**Calculated density and lattice parameter a of crystals with the rock-salt structure that contain nitrogen**

Below are 11 crystals with the rock-salt structure that contain nitrogen. Their density and lattice parameter a were calculated with revTPSS. The program was VASP. The mean atomic mass was not calculated. It is taken from the formula.

```
crystal  mean atomic mass (u)  density (g/cm³)  a (Å)
AlN                      20.5            4.081  4.056
ScN                      29.5            4.255  4.515
TiN                      30.9            5.394  4.239
GaN                      41.9            7.316  4.236
YN                       51.5            5.828  4.895
ZrN                      52.6            7.263  4.583
NbN                      53.5            8.095  4.443
InN                      64.4            8.364  4.677
LaN                      76.5            6.854  5.292
HfN                      96.2           13.931  4.511
TaN                      97.5           15.209  4.399
```

The density and the mean atomic mass tend to rise together. There may be exceptions. Not every pair follows the trend. For GaN, the density is 7.316 g/cm³ and the mean atomic mass is 41.9 u. For LaN, they are 6.854 g/cm³ and 76.5 u. So GaN has the higher density but the lower mean atomic mass. LaN has the heavier atoms. Still, it is the less dense of the two. Its atoms take up more room, 18.52 Å³ per atom against 9.50 Å³ for GaN. Density is mean atomic mass over volume per atom, so this explains the result. The series ScN 4.255 g/cm³, YN 5.828 g/cm³, LaN 6.854 g/cm³ replaces one element by the next one down the group. Each step raises the density.